### Computed Poisson's ratio, transverse speed of sound, maximum zone-centre phonon frequency without LO shift and linear thermal expansion coefficient at 300 K of selected crystals of three elements

Listed below are the calculated Poisson's ratio, transverse speed of sound, maximum zone-centre phonon frequency without LO shift and linear thermal expansion coefficient at 300 K of 9 crystals of three elements. The calculations were done with PET-OMAD-S in UPET.

```
crystal   structure  Poisson's ratio  transverse speed of sound (km/s)  max. phonon at Γ, no LO shift (cm⁻¹)  linear thermal expansion at 300 K (×10⁻⁶/K)
GaIn2N3       I-4m2           0.3131                              3.03                                 599.6                                            4
RbBiS2         R-3m           0.2540                              2.09                                 247.0                                           23
GaIn2As3      I-4m2           0.2878                              2.24                                 235.4                                            8
CdGeN2          R3m           0.3272                              2.75                                 833.4                                            6
Nb2AsC     P6_3/mmc           0.2602                              3.82                                 603.4                                            5
BaICl        P4/nmm           0.3063                              1.56                                 182.7                                           29
ZnIn2Se4        I-4           0.2704                              1.81                                 213.3                                            7
FeAsS        P2_1/c           0.2014                              4.14                                 459.8                                            7
K2AgP          Cmcm           0.2619                              2.01                                 297.6                                           29
```

The maximum zone-centre phonon frequency without LO shift is highest for CdGeN2 (833.4 cm⁻¹) and lowest for BaICl (182.7 cm⁻¹). Looking down the table, one sees that the maximum zone-centre phonon frequency without LO shift mostly follows the transverse speed of sound: crystals with a higher transverse speed of sound usually have a higher maximum zone-centre phonon frequency without LO shift. A comparison of FeAsS with CdGeN2 runs against this tendency: FeAsS has a higher transverse speed of sound (4.14 km/s against 2.75 km/s), and yet its maximum zone-centre phonon frequency without LO shift, 459.8 cm⁻¹, is lower than the 833.4 cm⁻¹ of CdGeN2. Here, too, the tendency does not hold for GaIn2As3 compared with K2AgP. With 2.24 km/s, GaIn2As3 has the higher transverse speed of sound of the two (against 2.01 km/s for K2AgP), but its maximum zone-centre phonon frequency without LO shift, 235.4 cm⁻¹, is lower than that of K2AgP, 297.6 cm⁻¹.